The following table contains calculated effective hole mass and entropy at 298 K for 6 crystals of space group I-42d that contain arsenic. The calculations were done with PBEsol in VASP.

| crystal | hole mass (mₑ) | entropy at 298 K (J/(K·mol of atoms)) |
|---|---|---|
| CdSiAs2 | 0.10 | 34 |
| MgSnAs2 | 0.11 | 36 |
| ZnSiAs2 | 0.14 | 30 |
| GaAlAs2 | 0.16 | 31 |
| MgSiAs2 | 0.22 | 30 |
| Al2AsP | 0.29 | 25 |

Crystals with a larger effective hole mass tend to have a lower entropy at 298 K, although the trend is not without exceptions. The tendency does not hold for MgSnAs2 and CdSiAs2. The effective hole mass of MgSnAs2 is larger (0.11 mₑ, against 0.10 mₑ for CdSiAs2). Its entropy at 298 K is higher (36 J/(K·mol of atoms), against 34 J/(K·mol of atoms)). The entropy at 298 K ranges from 25 J/(K·mol of atoms) for Al2AsP to 36 J/(K·mol of atoms) for MgSnAs2.